**Calculated mean nearest-neighbour distance and surface energy for films with (100) faces**

This table holds mean nearest-neighbour distance and surface energy of 11 films with (100) faces, each computed with SevenNet-l3i5 using SevenNet.

| crystal | crystal structure | film | mean nearest-neighbour distance (Å) | surface energy (J/m²) |
|---|---|---|---|---|
| InBi(100) | P4/nmm | 5.0 Å | 3.20 | 0.254 |
| Sn(100) | I4_1/amd | 5.9 Å | 2.97 | 0.211 |
| SrSc2HfGe2(100) | I4mm | 8.5 Å | 2.83 | 0.700 |
| NbMo(100) | Cmmm | 9.7 Å | 2.70 | 2.512 |
| HfNiSi2(100) | Pmn2_1 | 5.8 Å | 2.43 | 1.292 |
| Ni2SiGe(100) | Pmn2_1 | 10.2 Å | 2.30 | 1.404 |
| HfO2(100) | P4_2/nmc | 9.0 Å | 2.06 | 1.404 |
| NaMgF3(100) | Pnma | 8.2 Å | 2.03 | 0.601 |
| HfTiO4(100) | P-42_1m | 9.5 Å | 1.90 | 0.873 |
| TiVO4(100) | I-4m2 | 3.7 Å | 1.83 | 0.446 |
| SiO2(100) | rutile | 6.4 Å | 1.74 | 1.051 |

The mean nearest-neighbour distance ranges from 1.74 Å for SiO2(100) to 3.20 Å for InBi(100). This table shows no consistent relation between the mean nearest-neighbour distance and the surface energy.